## Formation energy, elastic constant C33 and elastic constant C12 of crystals that contain rhenium

Using CP2K 2026.2 with optB88-vdW, we computed the formation energy, elastic constant C33 and elastic constant C12 of 7 crystals that contain rhenium. The table gives the values.

```
crystal,structure,formation energy (eV/atom),C33 (GPa),C12 (GPa)
ReTe2,P6_3/mmc,0.238,40.43,78.9
ReTeS,P6_3mc,-0.051,57.53,33.2
ReTeS,R3m,-0.069,61.18,26.2
ReSnS4,P-6m2,-0.256,48.51,81.7
ReSeS,R3m,-0.266,54.33,12.5
ReWSe2S2,P-6m2,-0.537,50.36,21.7
TaReS4,P-6m2,-0.940,73.06,98.2
```

TaReS4 came out with the highest elastic constant C12, 98.2 GPa, while ReSeS had the lowest elastic constant C12, 12.5 GPa. Sorting the crystals by elastic constant C12 did not bring the elastic constant C33 into any clear order.